Table of substitution energy, distance to the site's neighbours and change in volume per atom for point defects in crystals that contain hafnium

For 6 point defects in crystals that contain hafnium, the table gives the substitution energy, distance to the site's neighbours and change in volume per atom as calculated with PET-OMAD-S in UPET.

```json
[
  {"crystal": "HfTaC2", "crystal structure": "R-3m", "defect": "Nb-doped, cell of 28 atoms", "substitution energy (eV)": 0.2, "mean distance to neighbours (Å)": 2.2461, "change in volume (%)": 0.068},
  {"crystal": "HfTi3Be4Si4", "crystal structure": "P2/m", "defect": "Ta-doped, cell of 24 atoms", "substitution energy (eV)": 0.5, "mean distance to neighbours (Å)": 2.6702, "change in volume (%)": 0.279},
  {"crystal": "Hf2CN", "crystal structure": "C2", "defect": "S-doped, cell of 36 atoms", "substitution energy (eV)": 0.6, "mean distance to neighbours (Å)": 2.4486, "change in volume (%)": 2.203},
  {"crystal": "HfTi2CN2", "crystal structure": "I4/mmm", "defect": "Se-doped, cell of 30 atoms", "substitution energy (eV)": 3.4, "mean distance to neighbours (Å)": 2.4312, "change in volume (%)": 5.322},
  {"crystal": "CaHfAs2", "crystal structure": "R-3m", "defect": "W-doped, −0.5% biaxial strain in the (0001) plane, cell of 28 atoms", "substitution energy (eV)": 3.6, "mean distance to neighbours (Å)": 2.6160, "change in volume (%)": -0.657},
  {"crystal": "HfTaNb2C4", "crystal structure": "P4/mmm", "defect": "Sn-doped, cell of 32 atoms", "substitution energy (eV)": 5.3, "mean distance to neighbours (Å)": 2.2892, "change in volume (%)": 1.232}
]
```

In this table, the change in volume per atom and the substitution energy are not related in any clear way. The substitution energy ranges from 0.2 eV for Nb-doped HfTaC2 to 5.3 eV for Sn-doped HfTaNb2C4. Each defect is neutral, and its energy is stated for exchange of atoms with the pure elements.